**Calculated elastic constant C13, volume per atom and elastic constant C33 for crystals that contain iron**

For 18 crystals that contain iron, the elastic constant C13, volume per atom and elastic constant C33 were calculated at the MACE-MPA-0 level using MACE. The results are collected in the following table. The mean atomic mass column is derived from the formula of each crystal, not calculated.

```
crystal      structure  C13 (GPa)  mean atomic mass (u)  volume per atom (Å³)  C33 (GPa)
MnFe2Co          P-6m2       65.2                  56.4                10.994        313
Fe2NiIr           P3m1      110.1                  90.7                12.767        307
CrFe2Co2Ni7      P-4m2      154.6                  57.7                11.184        301
TaMnFe4          P-6m2       89.1                  76.5                12.524        296
FeNi2TeO6           R3      122.0                  39.7                11.133        293
Mn6Fe3Si2Ge      P-3m1       41.9                  52.2                11.457        287
FeCo3Ni3Pt        P4mm      163.0                  75.5                11.791        287
Fe2NiPd         P4/mmm      130.1                  69.2                12.744        275
FeCoSi4           R-3m      113.2                  37.9                12.997        269
Fe2CoPt           P4mm      179.5                  91.4                12.903        244
In2Fe4Co          R-3m       82.6                  73.1                14.210        230
MnFeSi4           I422       82.3                  37.2                12.547        210
FeNiAu2         P4/mmm      138.4                 127.1                14.946        190
Fe6NiCu         P4/mmm      172.1                  57.2                11.855        188
FeCuSn2O6           R3       95.1                  45.3                11.966        165
Fe3Bi3S8          R-3m       40.2                  75.1                22.061        109
KFe2Sb2         I4/mmm       36.1                  78.9                22.833         74
RbFe2Bi2        I4/mmm       28.7                 123.0                25.582         63
```

The elastic constant C33 ranges from 63 GPa for RbFe2Bi2 to 313 GPa for MnFe2Co. Crystals with a larger volume per atom tend to have a lower elastic constant C33. The trend does not hold for every pair. FeCoSi4 has the larger volume per atom (12.997 Å³ against 11.966 Å³), yet its elastic constant C33 is higher than that of FeCuSn2O6 (269 GPa against 165 GPa). Although the volume per atom of FeCo3Ni3Pt (11.791 Å³) nearly equals that of FeCuSn2O6 (11.966 Å³), the elastic constant C33 differs clearly, 287 GPa for FeCo3Ni3Pt and 165 GPa for FeCuSn2O6.